Calculated mean nearest-neighbour distance and density of states near the Fermi level for single layers

Using GPAW 26.7.0 with MS2, mean nearest-neighbour distance and density of states near the Fermi level were calculated for 16 single layers. The table gives the results.

| crystal | mean nearest-neighbour distance (Å) | DOS within 0.2 eV of the Fermi level (states/eV per atom) |
|---|---|---|
| PtSeS | 2.434 | 0.750 |
| Ta2SiS2 | 2.502 | 0.329 |
| NbO2 | 2.067 | 0.770 |
| NbTe2 | 2.782 | 0.717 |
| TaSe2 | 2.589 | 0.777 |
| TaSeS | 2.508 | 0.798 |
| HfTeS | 2.646 | 0.186 |
| TiSeS | 2.464 | 0.138 |
| Ta2SiTe2 | 2.628 | 0.274 |
| FeI2 | 2.812 | 0.916 |
| TaTe2 | 2.772 | 0.658 |
| HfTe2 | 2.866 | 0.271 |
| SnTe2 | 2.923 | 0.372 |
| Ga2Te2Se | 2.659 | 0.349 |
| AlSb | 2.783 | 0.478 |
| Ta2SiSe2 | 2.550 | 0.338 |

For these entries, density of states near the Fermi level and mean nearest-neighbour distance appear unrelated. Between NbO2 (2.067 Å) and SnTe2 (2.923 Å) lies the whole spread of mean nearest-neighbour distance in this table.